### Calculated minimum direct gap and formation energy for crystals that contain tin

Using VASP at the SCAN level, we computed the minimum direct gap and formation energy of 12 crystals that contain tin. The table collects these results.

```
crystal        structure  minimum direct gap (eV)  formation energy (eV/atom)
LaTiAlSnO6         F-43m                     2.42                     -3.0696
Si6GeSn5              Cm                     0.28                      0.2544
Si2GeSnO8           Cmmm                     3.28                     -2.3283
SnO2            P4_2/nmc                     1.73                     -1.7589
Ba3SnO4             Amm2                     2.70                     -2.5228
Sr2TiSnO6         P4/mmm                     2.72                     -3.0134
SnC3               P-4m2                     0.87                      1.5269
LuAuSn      half-Heusler                     1.05                     -1.0649
Sn3N4              I-43d                     0.46                      0.2515
Si2SnPbO8           Cmmm                     1.38                     -2.0230
SnS2               Fd-3m                     1.57                     -0.4686
SnSiO4              Cmmm                     2.95                     -2.3087
```

Crystals with a higher formation energy mostly have a smaller minimum direct gap, although this is a tendency rather than a strict rule. Compare Si2GeSnO8 with LaTiAlSnO6. Although Si2GeSnO8 has the higher formation energy of the two (-2.3283 eV/atom against -3.0696 eV/atom), its minimum direct gap of 3.28 eV is larger than the 2.42 eV of LaTiAlSnO6. Another case that goes against the trend involves SnSiO4 and Ba3SnO4. Although the formation energy of SnSiO4 (-2.3087 eV/atom) is higher than that of Ba3SnO4 (-2.5228 eV/atom), the minimum direct gap of SnSiO4 (2.95 eV) is larger than that of Ba3SnO4 (2.70 eV). The 7 crystals that contain oxygen have a mean minimum direct gap of 2.45 eV, the others one of 0.85 eV.